The table below collects the ionisation energy and minimum direct gap for 10 films that contain zinc, computed with r2SCAN in the unnamed plane-wave code.

```
crystal,crystal structure,film,ionisation energy (eV),minimum direct gap (eV)
Sr2ZnAsP(110),Cmc2_1,12.2 Å,2.73,1.02
SrZn2CdO4(110),–,"9 Å, Sr at the surface",2.53,1.16
Zn4CdTeSe4(010),Imm2,8.2 Å,5.23,1.52
ZnHgSe2(100),Pna2_1,3.6 Å,5.74,1.74
ZnHgTeSe(11-20),P3m1,6.4 Å,5.62,1.82
Mg2ZnO3(11-20),P-3m1,9.0 Å,4.94,1.99
TaZn2N3(100),Cmc2_1,9.7 Å,5.81,2.84
MgZn4S5(100),Imm2,7.6 Å,6.40,3.20
ZnSiO3(11-20),R-3,7.1 Å,7.30,3.55
TiZnO3(0001),R-3,18.4 Å,6.61,3.56
```

As a rough rule in this table, a larger minimum direct gap goes along with a higher ionisation energy, with some exceptions. One exception is Mg2ZnO3(11-20) against ZnHgSe2(100): Mg2ZnO3(11-20) has the larger minimum direct gap (1.99 eV against 1.74 eV), yet its ionisation energy is lower, 4.94 eV against 5.74 eV. Of all the crystals here, ZnSiO3(11-20) gives the highest ionisation energy, 7.30 eV, and SrZn2CdO4(110) the lowest ionisation energy, 2.53 eV.